The table below lists the surface energy, density of states near the Fermi level and mean nearest-neighbour distance of 8 films that contain silicon, all calculated with LDA in Quantum ESPRESSO.

| crystal | crystal structure | film | surface energy (J/m²) | DOS within 0.2 eV of the Fermi level (states/eV per atom) | mean nearest-neighbour distance (Å) |
|---|---|---|---|---|---|
| MnCoSi(010) | Pnma | 5.3 Å | 2.99 | 0.83 | 2.2690 |
| TiSi(001) | Pnma | 7.4 Å | 2.86 | 1.02 | 2.4192 |
| TiVSi4(010) | Amm2 | 5.1 Å | 2.27 | 0.74 | 2.4433 |
| VSi2(001) | Fddd | 6.2 Å | 2.43 | 1.06 | 2.4524 |
| TiSi2(001) | Fddd | 4.2 Å | 2.16 | 0.76 | 2.4553 |
| ZrTiSi4(010) | Pmmn | 7.2 Å | 1.87 | 0.36 | 2.4654 |
| WMoSi4(100) | C2/m | 15.6 Å | 2.79 | 0.30 | 2.5436 |
| BaSi2(11-20) | P6/mmm | 8.1 Å | 0.59 | 0.30 | 2.6995 |

Where the density of states near the Fermi level is higher, the mean nearest-neighbour distance is mostly smaller. VSi2(001) and MnCoSi(010) run against this tendency: the density of states near the Fermi level of VSi2(001) is higher (1.06 states/eV per atom against 0.83 states/eV per atom), yet its mean nearest-neighbour distance is larger (2.4524 Å against 2.2690 Å).